# Table of mean nearest-neighbour distance, density of states near the Fermi level and Fermi velocity for crystals that contain germanium

Below, 7 crystals that contain germanium are listed together with their mean nearest-neighbour distance, density of states near the Fermi level and Fermi velocity. All values were obtained from calculations with r2SCAN in VASP.

```json
[
  {"crystal": "NiIrSiGe (Pmm2)", "mean nearest-neighbour distance (Å)": 2.42, "DOS within 0.2 eV of the Fermi level (states/eV per atom)": 0.280, "mean Fermi velocity (×10⁵ m/s)": 5.707},
  {"crystal": "Ti2SiGe (C222)", "mean nearest-neighbour distance (Å)": 2.52, "DOS within 0.2 eV of the Fermi level (states/eV per atom)": 0.348, "mean Fermi velocity (×10⁵ m/s)": 3.786},
  {"crystal": "Ta2SiGe (Immm)", "mean nearest-neighbour distance (Å)": 2.59, "DOS within 0.2 eV of the Fermi level (states/eV per atom)": 0.439, "mean Fermi velocity (×10⁵ m/s)": 7.196},
  {"crystal": "InGe (zinc blende)", "mean nearest-neighbour distance (Å)": 2.66, "DOS within 0.2 eV of the Fermi level (states/eV per atom)": 0.663, "mean Fermi velocity (×10⁵ m/s)": 7.125},
  {"crystal": "Hf2SiGe (Pmmm)", "mean nearest-neighbour distance (Å)": 2.70, "DOS within 0.2 eV of the Fermi level (states/eV per atom)": 0.387, "mean Fermi velocity (×10⁵ m/s)": 5.314},
  {"crystal": "InAuGe (half-Heusler)", "mean nearest-neighbour distance (Å)": 2.79, "DOS within 0.2 eV of the Fermi level (states/eV per atom)": 0.323, "mean Fermi velocity (×10⁵ m/s)": 9.722},
  {"crystal": "SiGeSn2 (C222)", "mean nearest-neighbour distance (Å)": 2.79, "DOS within 0.2 eV of the Fermi level (states/eV per atom)": 0.397, "mean Fermi velocity (×10⁵ m/s)": 11.371}
]
```

As a rule, crystals whose mean nearest-neighbour distance is larger also have a higher Fermi velocity. An exception is formed by Hf2SiGe and Ta2SiGe: Hf2SiGe has the larger mean nearest-neighbour distance (2.70 Å against 2.59 Å), yet its Fermi velocity is lower (5.314 ×10⁵ m/s against 7.196 ×10⁵ m/s).